Results for films with (11-20) faces: band gap and surface energy

Listed are 14 films with (11-20) faces with their band gap and surface energy, each calculated with PBE in VASP 6.6.1.

| crystal | crystal structure | film | band gap (eV) | surface energy (J/m²) |
|---|---|---|---|---|
| Al2CS(11-20) | R3m | 3.5 Å | 1.9 | 0.667 |
| ScCuTe2(11-20) | P3m1 | 8.5 Å | 1.0 | 0.356 |
| MgZnSeS(11-20) | P3m1 | 6.0 Å | 2.7 | 0.351 |
| MoSi3C4(11-20) | P3m1 | 4.7 Å | 0.0 | 2.250 |
| InTl(11-20) | R-3m | 10.4 Å | 0.0 | 0.311 |
| AlGaBiAs(11-20) | R3m | 10.8 Å | 0.3 | 0.351 |
| ZnBeO2(11-20) | P3m1 | 5.9 Å | 2.5 | 0.464 |
| InSb(11-20) | wurtzite | 7.0 Å | 0.7 | 0.324 |
| Ge3C(11-20) | P3m1 | 5.5 Å | 0.0 | 0.343 |
| GaInSb2(11-20) | P3m1 | 9.1 Å | 0.9 | 0.305 |
| Al4GaP5(11-20) | R3m | 5.8 Å | 0.5 | 0.917 |
| BN(11-20) | wurtzite | 3.8 Å | 2.2 | 2.464 |
| SiC(11-20) | R-3m | 7.7 Å | 0.0 | 2.425 |
| Zn3GeO4(11-20) | R3m | 8.5 Å | 1.0 | 0.336 |

No evident pattern links the band gap to the surface energy among these crystals.